Values of distance to the site's neighbours and change in volume per atom for a set of point defects in crystals that contain germanium

Below are the distance to the site's neighbours and change in volume per atom of 14 point defects in crystals that contain germanium. None of these numbers comes from experiment. They were all calculated in VASP 6.6.1 at the r2SCAN+rVV10 level.

```
crystal	crystal structure	defect	mean distance to neighbours (Å)	change in volume (%)
Ge3F8	P2_1/c	8.33% P	1.62	1.428
LaAl2Ge2	P-3m1	Lu-doped, cell of 30 atoms	3.01	-1.712
GeSnSeS	Pm	12.5% Bi	2.80	1.275
PdGeS3	C2/m	16.7% Pt	2.33	0.192
Sc2Ge2Te5	P-3m1	20% Sb	2.92	-1.253
Ge4Sn	R3m	Sb-doped, cell of 30 atoms	2.65	0.561
Sc2GeTe4	R3m	6.25% P	2.45	-2.582
Si3Ge4Sn	P-43m	Al-doped, cell of 32 atoms	2.44	-1.210
Ge8Se7S	Pm	12.5% Ga	2.56	-1.558
GeSn	P3m1	Pb-doped, cell of 24 atoms	2.82	2.513
SiGe3	P3m1	16.7% As	2.46	1.884
Si2GeC	P3m1	N-doped, cell of 32 atoms	2.06	0.459
GeS	Pnma	25% Si	2.59	-10.011
Ni11Ge2Te4	P4mm	25% S	2.19	-4.350
```

Now compare change in volume per atom and distance to the site's neighbours. In this table there is no clear relation between them. Which crystal has the largest distance to the site's neighbours? It is Lu-doped LaAl2Ge2, at 3.01 Å. The smallest belongs to Ge3F8 with 8.33% P, at 1.62 Å.